The table below lists the band gaps of 10 crystals of three elements, calculated with PBE0@PBE in GPAW. Prior to these calculations, all structures were relaxed with PBE. The mean atomic mass requires no calculation of the kind reported here, since it is fixed by the chemical formula.

| crystal | structure | band gap (eV) | mean atomic mass (u) |
|---|---|---|---|
| HfSnTe4 | I-4 | 1.561 | 134.60 |
| GaAgTe2 | I-42d | 1.556 | 108.20 |
| AlGa5As6 | R3 | 1.703 | 68.76 |
| Rb2GeS3 | C2/m | 4.044 | 56.62 |
| W3MoO12 | Pmmm | 2.561 | 52.47 |
| ZnSnO3 | Ibam | 3.869 | 46.42 |
| YAlO3 | R-3c | 7.709 | 32.78 |
| Al5GaP6 | P31m | 3.110 | 32.54 |
| CaHCl | P6_3/mmc | 5.810 | 25.51 |
| CaSiO3 | R-3c | 6.107 | 23.23 |

In the majority of cases, the crystals of larger band gap are those of lower mean atomic mass. An exception is Rb2GeS3. Its band gap (4.044 eV) is larger than that of Al5GaP6 (3.110 eV), yet its mean atomic mass, 56.62 u, is higher than the 32.54 u of Al5GaP6. Averaged over the 3 crystals that contain gallium, the band gap is 2.123 eV. The remaining crystals average 4.523 eV. The band gap ranges from 1.556 eV for GaAgTe2 to 7.709 eV for YAlO3.